**Density of states near the Fermi level and minimum optical phonon frequency of crystals of three elements**

Listed below are the density of states near the Fermi level and minimum optical phonon frequency of 7 crystals of three elements. All values were obtained from revPBE+D3(BJ) calculations in CP2K.

```json
[
  {"crystal": "In2SbP", "structure": "R3m", "DOS within 0.2 eV of the Fermi level (states/eV per atom)": 0.05, "min. optical phonon at Γ (cm⁻¹)": 35.14},
  {"crystal": "Ba2SbI", "structure": "P4/mmm", "DOS within 0.2 eV of the Fermi level (states/eV per atom)": 0.11, "min. optical phonon at Γ (cm⁻¹)": 33.66},
  {"crystal": "SiPbAs2", "structure": "R3m", "DOS within 0.2 eV of the Fermi level (states/eV per atom)": 0.16, "min. optical phonon at Γ (cm⁻¹)": 36.09},
  {"crystal": "GePbAs2", "structure": "R3m", "DOS within 0.2 eV of the Fermi level (states/eV per atom)": 0.16, "min. optical phonon at Γ (cm⁻¹)": 31.03},
  {"crystal": "AuSbS2", "structure": "P4mm", "DOS within 0.2 eV of the Fermi level (states/eV per atom)": 0.23, "min. optical phonon at Γ (cm⁻¹)": 62.40},
  {"crystal": "CuAuSn2", "structure": "P-3m1", "DOS within 0.2 eV of the Fermi level (states/eV per atom)": 0.32, "min. optical phonon at Γ (cm⁻¹)": 90.03},
  {"crystal": "CuAuSb2", "structure": "P-3m1", "DOS within 0.2 eV of the Fermi level (states/eV per atom)": 0.42, "min. optical phonon at Γ (cm⁻¹)": 84.92}
]
```

Among the listed crystals, the minimum optical phonon frequency is highest for CuAuSn2 (90.03 cm⁻¹) and lowest for GePbAs2 (31.03 cm⁻¹). With some exceptions, the crystals with a higher density of states near the Fermi level are also those with a higher minimum optical phonon frequency. Compared with In2SbP, GePbAs2 has a higher density of states near the Fermi level (0.16 states/eV per atom against 0.05 states/eV per atom) and nevertheless a lower minimum optical phonon frequency (31.03 cm⁻¹ against 35.14 cm⁻¹). For the 3 crystals that contain gold, the mean minimum optical phonon frequency is 79.12 cm⁻¹. For the remaining crystals it is 33.98 cm⁻¹.